### Calculated longitudinal speed of sound, volume per atom, density and elastic constant C44 for crystals that contain iron

The table below covers 10 crystals that contain iron and gives the longitudinal speed of sound, volume per atom, density and elastic constant C44 of each. SevenNet-l3i5 calculations in SevenNet 0.13.0 supply every value.

```
crystal,structure,longitudinal speed of sound (km/s),volume per atom (Å³),density (g/cm³),C44 (GPa)
FePt3,Cu3Au type,4.936,14.8,17.986,127.1
FeNiIr2,P4/mmm,4.883,12.7,16.316,137.3
MnFePd6,Fm-3m,4.978,14.8,10.484,92.2
FeRhGe,P-62m,5.097,14.5,8.861,58.5
MnFeNi2,P-6m2,5.809,10.8,8.802,53.0
Fe7Ni,Fm-3m,5.052,11.6,8.038,94.5
InFe6Si,R-3m,5.051,12.5,7.933,24.7
Fe4N,Pm-3m,8.939,10.1,7.790,44.3
VFe3N,Pm-3m,5.417,10.2,7.599,53.5
FeCoSi4,R-3m,6.384,12.9,4.876,26.7
```

The table's highest longitudinal speed of sound belongs to Fe4N (8.939 km/s), its lowest to FeNiIr2 (4.883 km/s). A higher density generally goes with a lower longitudinal speed of sound in this table.

The tendency does not hold for FeRhGe and InFe6Si. Although FeRhGe has a higher density (8.861 g/cm³, against 7.933 g/cm³ for InFe6Si), its longitudinal speed of sound of 5.097 km/s is higher than the 5.051 km/s of InFe6Si. InFe6Si and Fe4N have nearly the same density (7.933 g/cm³ and 7.790 g/cm³) but clearly different longitudinal speeds of sound (5.051 km/s and 8.939 km/s).